## Data set: films with (110) faces and their surface energy and mean nearest-neighbour distance

The table lists 13 films with (110) faces together with their surface energy and mean nearest-neighbour distance. All values were calculated with PET-OMat-S in UPET.

```
crystal        crystal structure    film  surface energy (J/m²)  mean nearest-neighbour distance (Å)
Fe4Co(110)                  I4/m  13.5 Å                    2.6                               2.4397
FeCo2Ni2(110)             I4/mmm   7.0 Å                    2.5                               2.4212
NiRu(110)                 P4/mmm   9.0 Å                    2.4                               2.5204
Co2Cu(110)                I4/mmm   9.0 Å                    2.2                               2.4141
Al2NiRu(110)              P4/mmm   4.2 Å                    2.0                               2.4904
TaNiSi(110)         half-Heusler   4.0 Å                    1.9                               2.3705
AlNi(110)              CsCl type   8.2 Å                    1.6                               2.4533
TaAs(110)                 I4_1md   4.9 Å                    1.5                               2.6386
InAs(110)            zinc blende   4.3 Å                    0.4                               2.6262
TlCuSe2(110)               I-42d   6.2 Å                    0.3                               2.4395
HgCdTe2(110)              Pmc2_1  11.9 Å                    0.1                               2.8216
KTlI2(110)                P4/mmm   9.2 Å                    0.1                               3.6482
SnPb(110)                   Pmma  11.8 Å                    0.0                               3.1398
```

The mean nearest-neighbour distance ranges from 2.3705 Å for TaNiSi(110) to 3.6482 Å for KTlI2(110). So KTlI2(110) has the largest value, and TaNiSi(110) has the smallest. A tendency appears when we sort by the mean nearest-neighbour distance. As the mean nearest-neighbour distance becomes larger, the surface energy mostly becomes lower. An example against the trend is Fe4Co(110) compared with TaNiSi(110). With 2.4397 Å against 2.3705 Å, Fe4Co(110) has the larger mean nearest-neighbour distance. Its surface energy, however, is higher: 2.6 J/m² against 1.9 J/m². Take Fe4Co(110) (mean nearest-neighbour distance 2.4397 Å) and TlCuSe2(110) (mean nearest-neighbour distance 2.4395 Å). These values are close. The surface energies, 2.6 J/m² and 0.3 J/m², are not.